Calculated lattice parameter c, density of states near the Fermi level and lattice parameter b for a set of crystals of space group Pmmm that contain nitrogen

For 12 crystals of space group Pmmm that contain nitrogen, the lattice parameter c, density of states near the Fermi level and lattice parameter b were computed with PBE in VASP 6.6.1. The table shows them.

| crystal | c (Å) | DOS within 0.2 eV of the Fermi level (states/eV per atom) | b (Å) |
|---|---|---|---|
| AlIn3AsN3 | 7.42 | 0.174 | 5.014 |
| ZrHf2RuN4 | 6.20 | 0.347 | 4.562 |
| ZrHfNb2N4 | 6.36 | 0.457 | 4.493 |
| Hf4CN3 | 6.46 | 0.285 | 4.550 |
| Hf2RuWN4 | 6.19 | 0.545 | 4.429 |
| Na3Cu3AsN | 8.12 | 0.219 | 5.363 |
| Hf2TiRuN4 | 6.17 | 0.484 | 4.445 |
| Be3BiN | 6.58 | 0.281 | 3.418 |
| Hf2RuSiN4 | 6.62 | 0.406 | 4.294 |
| ZrHf3C3N | 6.56 | 0.182 | 4.628 |
| Zr3TiN4 | 6.39 | 0.381 | 4.529 |
| ZrHfTi2N4 | 6.28 | 0.415 | 4.428 |

- Hf2RuWN4 has the highest density of states near the Fermi level in the table (0.545 states/eV per atom). The lowest density of states near the Fermi level belongs to AlIn3AsN3 (0.174 states/eV per atom).
- There is a tendency for the lattice parameter c to be smaller in crystals whose density of states near the Fermi level is higher.
- Hf2RuSiN4 and Hf4CN3 go against this. The density of states near the Fermi level of Hf2RuSiN4 is higher (0.406 states/eV per atom against 0.285 states/eV per atom), but its lattice parameter c is larger (6.62 Å against 6.46 Å).
- ZrHfNb2N4 and ZrHf2RuN4 do not fit the tendency either. With 0.457 states/eV per atom, the density of states near the Fermi level of ZrHfNb2N4 is higher than the 0.347 states/eV per atom of ZrHf2RuN4, but the lattice parameter c of ZrHfNb2N4 is larger, at 6.36 Å against 6.20 Å.
- The 4 crystals that contain ruthenium have a mean density of states near the Fermi level of 0.446 states/eV per atom. For the others the mean is 0.299 states/eV per atom.

The calculations do not establish that all of these crystals can be made. A few of them exist only on paper.